**Computed bulk modulus, volume per atom, transverse speed of sound and Young's modulus across crystals of space group P-6m2**

Here are 15 crystals of space group P-6m2, with their bulk modulus, volume per atom, transverse speed of sound and Young's modulus as calculated with PET-OMat-S using UPET 0.3.1.

```
crystal	bulk modulus (GPa)	volume per atom (Å³)	transverse speed of sound (km/s)	Young's modulus (GPa)
Zr7V	93.3	22.364	1.8	60.2
RbAl6Au4	80.7	19.198	2.0	88.5
Mn4Sb3As	59.1	19.116	2.3	93.9
Ni2AsI	78.8	17.869	1.5	48.0
WP2	113.7	16.813	2.8	161.2
KHgCO3F	52.5	15.547	1.8	44.2
NdFeCuSi3	126.5	15.036	3.2	165.1
Hf2NCl	124.7	14.872	2.6	192.0
Nb4BP2N	200.6	13.989	3.9	260.7
TiTa8AlC6	226.1	13.073	3.0	293.0
Co6NiAg	169.8	11.728	2.8	192.3
AlMoC2	208.2	11.645	3.8	200.8
Mn3Fe3Si2	165.1	11.255	3.1	177.4
Ta7NbN8	347.7	10.771	3.5	457.4
WN2	345.9	9.715	4.2	533.8
```

Looking at transverse speed of sound alone, WN2 leads with 4.2 km/s, and Ni2AsI trails with 1.5 km/s. Where the Young's modulus is higher, the transverse speed of sound is mostly higher too. Not every pair fits. With a Young's modulus of 192.3 GPa, Co6NiAg is ahead of NdFeCuSi3 at 165.1 GPa, but its transverse speed of sound of 2.8 km/s is lower than the 3.2 km/s of NdFeCuSi3. For transverse speed of sound, the 4 crystals that contain nitrogen average 3.5 km/s, against 2.6 km/s for the others.